# Data on band gap and mean nearest-neighbour distance for crystals of space group R-3m that contain sulfur

Calculations with PBEsol in CP2K 2026.2 gave the band gap and mean nearest-neighbour distance shown here for 11 crystals of space group R-3m that contain sulfur. The mean atomic mass is not a calculated result. It follows from the chemical formula. The band gaps given here, calculated with PBEsol, are expected to be smaller than measured band gaps in most cases.

| crystal | band gap (eV) | mean atomic mass (u) | mean nearest-neighbour distance (Å) |
|---|---|---|---|
| Ga2TeS | 0.0 | 74.8 | 2.72 |
| CsLuS2 | 2.0 | 93.0 | 2.87 |
| TlBiS2 | 0.2 | 119.4 | 2.92 |
| YAgS2 | 1.9 | 65.2 | 2.73 |
| Al2TeS | 0.0 | 53.4 | 2.70 |
| In2TeS | 0.0 | 97.3 | 2.90 |
| LaCuS2 | 2.1 | 66.6 | 2.31 |
| HgSbS2 | 0.0 | 96.6 | 2.82 |
| ZnPb3S4 | 0.0 | 101.9 | 2.84 |
| CaGeS2 | 1.5 | 44.2 | 2.76 |
| CaPbS2 | 1.6 | 77.8 | 2.88 |

A higher mean atomic mass mostly goes with a larger mean nearest-neighbour distance in this set. An exception is LaCuS2: its mean atomic mass is higher than that of CaGeS2 (66.6 u against 44.2 u), but its mean nearest-neighbour distance is smaller (2.31 Å against 2.76 Å). A further exception is HgSbS2: its mean atomic mass is higher than that of CaPbS2 (96.6 u against 77.8 u), yet its mean nearest-neighbour distance is smaller (2.82 Å against 2.88 Å). The largest mean nearest-neighbour distance in the table belongs to TlBiS2 (2.92 Å), the smallest mean nearest-neighbour distance to LaCuS2 (2.31 Å).